### Results for films with (110) faces that contain nitrogen: surface energy and mean nearest-neighbour distance

The table below lists the surface energy and mean nearest-neighbour distance I have calculated so far for 16 films with (110) faces that contain nitrogen, using PET-OMAD-S in UPET.

| crystal | crystal structure | film | surface energy (J/m²) | mean nearest-neighbour distance (Å) |
|---|---|---|---|---|
| ScInN2(110) | P4/mmm | 11.4 Å | 1.039 | 2.232 |
| ZrAlMoN3(110) | I4mm | 8.6 Å | 1.169 | 2.043 |
| Hf5CN4(110) | I4/m | 20.4 Å | 2.157 | 2.199 |
| AlN(110) | zinc blende | 7.7 Å | 2.363 | 1.843 |
| InN(110) | rock salt | 10.0 Å | 1.651 | 2.251 |
| YInN2(110) | P4/mmm | 9.6 Å | 0.936 | 2.318 |
| ZrTi2CN2(110) | I4/mmm | 6.6 Å | 1.338 | 2.090 |
| Al3PN2(110) | Cmc2_1 | 10.1 Å | 1.351 | 1.948 |
| BN(110) | zinc blende | 15.3 Å | 3.030 | 1.534 |
| Ti2N(110) | rutile | 6.9 Å | 2.319 | 2.022 |
| V3GeN(110) | Cmcm | 11.5 Å | 2.344 | 2.044 |
| YSc2N3(110) | I4/mmm | 9.3 Å | 1.115 | 2.206 |
| ScAlN2(110) | P4/mmm | 19.3 Å | 1.144 | 2.102 |
| MgSiN2(110) | I-42d | 4.9 Å | 2.170 | 1.770 |
| Hf2CN(110) | P4/mmm | 4.5 Å | 1.685 | 2.157 |
| ZrTi2N2O(110) | I4mm | 8.7 Å | 1.044 | 2.094 |

- BN(110) comes out with the highest surface energy in the table, 3.030 J/m², while the lowest surface energy, 0.936 J/m², belongs to YInN2(110).
- I see a general tendency for a larger mean nearest-neighbour distance to go with a lower surface energy.
- The trend does not hold for InN(110) and ZrTi2N2O(110). Although the mean nearest-neighbour distance of InN(110) is larger (2.251 Å compared with 2.094 Å), its surface energy of 1.651 J/m² is higher than the 1.044 J/m² of ZrTi2N2O(110).